Change in volume per atom and distance to the site's neighbours for a set of point defects in crystals that contain tin

This entry records calculated change in volume per atom and distance to the site's neighbours for 8 point defects in crystals that contain tin. All values were obtained with PBE as implemented in CP2K.

| crystal | crystal structure | defect | change in volume (%) | mean distance to neighbours (Å) |
|---|---|---|---|---|
| Si3Ge4Sn | Pmm2 | 25% As | 1.523 | 2.61 |
| Si5Ge3Sn2 | R3m | 11.1% As | 0.355 | 2.60 |
| SnPb3S4 | P4/mmm | 25% Bi | 7.168 | 3.11 |
| ZnCdSnO4 | Pmc2_1 | 6.25% N | 2.180 | 2.16 |
| SnC | zinc blende | 12.5% N | 0.788 | 2.24 |
| Zn2Sn2AsP3 | C2 | 8.33% S, −1% biaxial strain in the (010) plane | 0.912 | 2.54 |
| Sn4As3P | Pm-3m | S-doped, cell of 32 atoms | 0.515 | 2.97 |
| SiSn | Pmma | 6.25% Ga | 0.260 | 2.57 |

The change in volume per atom ranges from 0.260 % for SiSn with 6.25% Ga to 7.168 % for SnPb3S4 with 25% Bi. Comparing the change in volume per atom with the distance to the site's neighbours across the table reveals no clear pattern.